# Results for crystals of space group P4/nmm: volume per atom, elastic constant C33 and elastic constant C44

Here you'll find 6 crystals of space group P4/nmm. For each, the volume per atom, elastic constant C33 and elastic constant C44 were calculated with PBEsol in VASP.

<table>
<tr><th>crystal</th><th>volume per atom (Å³)</th><th>C33 (GPa)</th><th>C44 (GPa)</th></tr>
<tr><td>ThSeO</td><td>18.6</td><td>169.01</td><td>70.89</td></tr>
<tr><td>LiMgBi</td><td>22.7</td><td>57.95</td><td>24.41</td></tr>
<tr><td>YTiSn</td><td>23.3</td><td>160.34</td><td>39.50</td></tr>
<tr><td>CaIF</td><td>23.7</td><td>17.06</td><td>9.13</td></tr>
<tr><td>NaMgBi</td><td>28.5</td><td>46.22</td><td>10.75</td></tr>
<tr><td>KMgBi</td><td>33.0</td><td>33.05</td><td>10.02</td></tr>
</table>

The elastic constant C44 ranges from 9.13 GPa for CaIF up to 70.89 GPa for ThSeO. If you rank these crystals by elastic constant C33, you get the very same ranking as by elastic constant C44.